Crystals of four elements: Debye temperature and mean nearest-neighbour distance

For 10 crystals of four elements, the Debye temperature and mean nearest-neighbour distance were calculated with PET-OMAD-S in UPET 0.3.1 and collected in the table below. The column of mean atomic mass was derived from the chemical formula alone and was not calculated.

| crystal | elastic Debye temperature (K) | mean nearest-neighbour distance (Å) | mean atomic mass (u) |
|---|---|---|---|
| NaAgHgTe2 (P-4m2) | 147.9 | 2.884 | 117 |
| AlInTl2Se4 (I-42m) | 159.7 | 2.671 | 108 |
| HgSnAsN (P3m1) | 221.7 | 2.262 | 102 |
| MgSnPbSe3 (P3m1) | 223.9 | 2.875 | 98 |
| HfMoAsC (P3m1) | 423.9 | 2.327 | 90 |
| Zr2Ta2SiC3 (R3m) | 433.3 | 2.287 | 76 |
| Sc4Sb2AsP (P2/m) | 348.9 | 2.720 | 66 |
| Mg2Zn4Te3S3 (Cm) | 246.5 | 2.436 | 66 |
| Y2ScGaN4 (R-3m) | 504.2 | 2.276 | 44 |
| SiGeSnN4 (I2_12_12_1) | 542.5 | 1.804 | 39 |

At the two ends of the range of Debye temperature stood SiGeSnN4 with 542.5 K and NaAgHgTe2 with 147.9 K. A higher Debye temperature tended to go with a lower mean atomic mass in this table. An example that did not follow was HfMoAsC against Mg2Zn4Te3S3. The Debye temperature was 423.9 K for HfMoAsC and 246.5 K for Mg2Zn4Te3S3, yet the mean atomic mass of HfMoAsC (90 u) was higher than that of Mg2Zn4Te3S3 (66 u). The mean Debye temperature was 422.8 K for the 3 crystals that contain nitrogen and 283.4 K for the rest.